### Computed net spin moment per atom and density of states near the Fermi level for crystals of three elements

The table below lists the net spin moment per atom and density of states near the Fermi level of 6 crystals of three elements, calculated with vdW-DF-cx in VASP. Before these calculations, the structures had been relaxed with a different method, PBEsol. Unlike the other columns, the mean atomic mass comes from the chemical formula, not from the calculations.

| crystal | structure | net moment per atom (μB) | mean atomic mass (u) | DOS within 0.2 eV of the Fermi level (states/eV per atom) |
|---|---|---|---|---|
| CaCo2As2 | I4/mmm | 0.24 | 61.6 | 0.58 |
| MnCoGe2 | C2/m | 0.18 | 64.8 | 0.67 |
| CoCu5Pt | Cm | 0.23 | 81.7 | 0.72 |
| FeMoSi2 | P2_1 | 0.04 | 52.0 | 0.79 |
| TiMoTe4 | P4/mmm | 0.36 | 109.0 | 1.17 |
| MnFeCo | P3m1 | 0.06 | 56.6 | 1.40 |

There is a clear tendency in the table. Crystals whose net spin moment per atom is larger usually have a mean atomic mass that is higher. Not every pair follows this. For CaCo2As2 and MnCoGe2 the net spin moment per atom is 0.24 μB and 0.18 μB, and the mean atomic mass is 61.6 u and 64.8 u, so CaCo2As2 has the larger net spin moment per atom but the lower mean atomic mass. Start with the extremes: the net spin moment per atom is largest for TiMoTe4, at 0.36 μB, and smallest for FeMoSi2, at 0.04 μB.